# Density and mean nearest-neighbour distance of crystals of space group Cmcm

For 14 crystals of space group Cmcm I calculated the density and mean nearest-neighbour distance with CHGNet 0.3.0, using the chgnet package, and collected the results below. The mean atomic mass is simply taken from each formula and isn't part of the calculated results.

```
crystal  mean atomic mass (u)  density (g/cm³)  mean nearest-neighbour distance (Å)
Si                       28.1             2.10                               2.3496
VZnO3                    32.9             3.72                               1.8519
MnSeO4                   33.0             3.94                               1.7505
MgSiO3                   20.1             4.00                               1.8561
SrCuO2                   45.8             5.19                               2.0512
SrZrO3                   45.4             5.23                               2.2180
Y3FeB7                   36.2             5.28                               2.0442
Nb3N5                    43.6             5.46                               1.9936
TaAsO4                   53.3             6.33                               1.8955
Y3ReB7                   48.1             6.71                               2.0815
CaBi2O4                  74.6             7.78                               2.3638
MoB                      53.4             8.47                               2.0888
CePtSi2                  97.8             8.68                               2.5807
HfGe2                   107.9             9.85                               2.6641
```

Of all the crystals here, Si has the lowest density, 2.10 g/cm³, and HfGe2 the highest, 9.85 g/cm³. Crystals with a higher mean atomic mass mostly have a higher density as well, though not in every case. This does not hold for VZnO3 and MgSiO3, though: the mean atomic mass of VZnO3 is higher (32.9 u compared with 20.1 u), yet its density is lower than that of MgSiO3 (3.72 g/cm³ compared with 4.00 g/cm³). VZnO3 has the heavier atoms, yet it is the less dense of the two. The reason is the room they take up: a volume per atom of 14.7 Å³ against 8.3 Å³ for MgSiO3. Density is mean atomic mass over volume per atom, so the extra room more than offsets the extra mass.